Here you will find 10 point defects in crystals that contain cobalt, each with its maximum atomic spin moment and density of states near the Fermi level. None of these values are measured. They come from PBEsol calculations run in SIESTA. The atomic positions and cell shapes were taken from a prior relaxation with r2SCAN.

```
crystal	crystal structure	defect	max. spin moment of an atom (μB)	DOS within 0.4 eV of the Fermi level (states/eV per atom)
FeCo2Ge	Heusler	25% Ni	2.9	0.9
CoPdO2	R-3m	Fe-doped, cell of 28 atoms	3.3	0.5
Co9Ge4B2	I-42m	H interstitial, cell of 31 atoms	0.4	0.9
NbAlCo2	Heusler	H interstitial, cell of 33 atoms	0.9	0.6
Fe2CoGe	F-43m	Ni-doped, cell of 32 atoms	2.6	0.6
Co4SiGe	Pmc2_1	Co-on-Si antisite, cell of 24 atoms	1.8	1.0
Co2B	I4/mcm	25% P	0.9	1.1
TaAlCo2	Heusler	W-doped, cell of 32 atoms	1.0	0.6
Co	fcc	Cd-doped, cell of 27 atoms	1.7	1.1
Co7Rh3	P3m1	14.3% Fe	2.5	1.3
```

The maximum atomic spin moment and the density of states near the Fermi level do not follow each other in any clear way here. Fe-doped CoPdO2 has the largest maximum atomic spin moment in the table, at 3.3 μB. The smallest maximum atomic spin moment belongs to the H interstitial in Co9Ge4B2, at 0.4 μB.